## Maximum atomic spin moments, calculated for crystals that contain oxygen

The table lists the maximum atomic spin moments of 18 crystals that contain oxygen, calculated with r2SCAN in VASP 6.6.1. The crystal structures had been relaxed beforehand with PBE. Mean atomic masses are taken from the formulae, not from the calculations.

| crystal | structure | mean atomic mass (u) | max. spin moment of an atom (μB) |
|---|---|---|---|
| MgFeO3 | R-3 | 25.63 | 1.8 |
| V3CrO8 | Immm | 27.73 | 2.7 |
| MgFeO2 | P4/mmm | 28.04 | 3.2 |
| MgFe2O4 | spinel | 28.57 | 4.1 |
| Fe2OF3 | Amm2 | 30.78 | 4.1 |
| Cr2NiO4 | spinel | 32.38 | 2.9 |
| LaTiAl2O6 | I-42m | 33.67 | 0.9 |
| NbCrO4 | I-4m2 | 34.82 | 2.9 |
| HfTiV2O8 | Pm | 38.02 | 1.1 |
| TiAl2BiO6 | R3 | 40.68 | 0.9 |
| Sr2MnO4 | I4/mmm | 42.02 | 2.8 |
| Sr2MnO3 | Immm | 46.36 | 3.5 |
| La2ScFeO6 | R-3 | 47.46 | 4.1 |
| Sr3Ru2O7 | I4/mmm | 48.08 | 1.5 |
| Ba2MnNiO6 | P4/mmm | 48.43 | 2.8 |
| GdScO3 | P3m1 | 50.04 | 6.7 |
| BaMn2PbO6 | P-6m2 | 55.04 | 2.8 |
| La3FeO6 | P3m1 | 56.86 | 4.0 |

A similar mean atomic mass does not mean a similar maximum atomic spin moment. For La2ScFeO6 and Sr3Ru2O7 the mean atomic mass is 47.46 u and 48.08 u, but the maximum atomic spin moment is 4.1 μB and 1.5 μB. The data show no evident relation between the mean atomic mass and the maximum atomic spin moment. Crystals that contain titanium (3 in the table) average 1.0 μB in maximum atomic spin moment, and the rest 3.3 μB.